Calculated maximum shift of a host atom and outward shift of the neighbours of point defects in crystals that contain scandium

The table lists the maximum shift of a host atom and outward shift of the neighbours of 7 point defects in crystals that contain scandium, calculated with PET-OMat-S+D3(BJ) in UPET.

```
crystal	crystal structure	defect	max. shift of a host atom (Å)	mean outward shift of neighbours (Å)
Sc2Si2O7	C2/m	O vacancy (site 3 of 3), cell of 32 atoms	0.231	-0.2
LaScAl2O6	Imm2	Sc-on-La antisite, cell of 40 atoms	0.351	-0.2
Y2Sc2AlN5	Cm	Al-on-Y antisite (site 1 of 2), cell of 30 atoms	0.169	-0.1
Cs2ScAgCl6	Fm-3m	Cs vacancy, cell of 29 atoms	0.110	0.0
YScO3	P2_1/m	Y-on-Sc antisite, cell of 30 atoms	0.209	0.1
Sc3GaO6	R-3	Sc vacancy (site 1 of 2), cell of 39 atoms	0.476	0.1
Sc2GaInO6	R3	In vacancy, cell of 39 atoms	0.308	0.2
```

The maximum shift of a host atom ranges from 0.110 Å for the Cs vacancy in Cs2ScAgCl6 to 0.476 Å for the Sc vacancy in Sc3GaO6. The data give no clear link between the maximum shift of a host atom and the outward shift of the neighbours.